**Results on volume per atom, effective electron mass and density for crystals that contain phosphorus**

Calculations with LDA in VASP have now been completed for 20 crystals that contain phosphorus, and the table presents the resulting volume per atom, effective electron mass and density.

| crystal | structure | volume per atom (Å³) | electron mass (mₑ) | density (g/cm³) |
|---|---|---|---|---|
| AlInSbP | Cm | 26.40 | 0.078 | 4.631 |
| InP | zinc blende | 24.81 | 0.047 | 4.878 |
| AlIn7As2P6 | Pm | 24.79 | 0.048 | 4.883 |
| GaIn7As2P6 | Pm | 24.76 | 0.032 | 5.069 |
| Al3In3SbAs2P3 | P31m | 24.45 | 0.115 | 4.471 |
| GaIn4P5 | Cm | 23.70 | 0.060 | 4.793 |
| AlInP2 | Pmc2_1 | 22.31 | 0.299 | 3.791 |
| AlGaIn2P4 | Pmm2 | 22.23 | 0.129 | 4.205 |
| Ga3InAs2P2 | Amm2 | 22.13 | 0.055 | 5.026 |
| Li3PSe4 | I-42m | 21.52 | 0.921 | 3.546 |
| AlGa4As3P2 | R3m | 21.18 | 0.082 | 4.646 |
| Ga2AsP | P3m1 | 20.82 | 0.172 | 4.892 |
| Al4AsP3 | Pmm2 | 20.71 | 0.298 | 2.764 |
| Li3PSe2S2 | Fmm2 | 19.86 | 1.239 | 2.862 |
| Al3BP4 | R3m | 17.97 | 0.351 | 2.491 |
| B2SbP | R3m | 14.44 | 0.310 | 5.013 |
| AlPO4 | C222_1 | 14.31 | 0.544 | 2.359 |
| GaPO4 | C222_1 | 13.26 | 0.512 | 3.436 |
| GaB2PN2 | P3m1 | 9.49 | 0.403 | 4.384 |
| AlB2PN2 | I-4m2 | 9.14 | 0.329 | 3.259 |

The table shows a tendency for the volume per atom to decrease as the effective electron mass increases, though not without exceptions. This does not hold for Li3PSe4 and B2SbP. The effective electron mass is 0.921 mₑ for Li3PSe4 and 0.310 mₑ for B2SbP, while the volume per atom is 21.52 Å³ and 14.44 Å³, so the volume per atom of Li3PSe4 is larger. Likewise, Li3PSe2S2 has a larger effective electron mass than AlB2PN2 (1.239 mₑ and 0.329 mₑ, respectively), while the volume per atom of Li3PSe2S2, 19.86 Å³, is larger than the value of 9.14 Å³ found for AlB2PN2. Taking separately the 9 crystals that contain indium, one obtains a mean effective electron mass of 0.096 mₑ. The other crystals give a mean of 0.469 mₑ. As a rule, LDA underestimates volumes slightly relative to measurement, which leaves the densities slightly too high.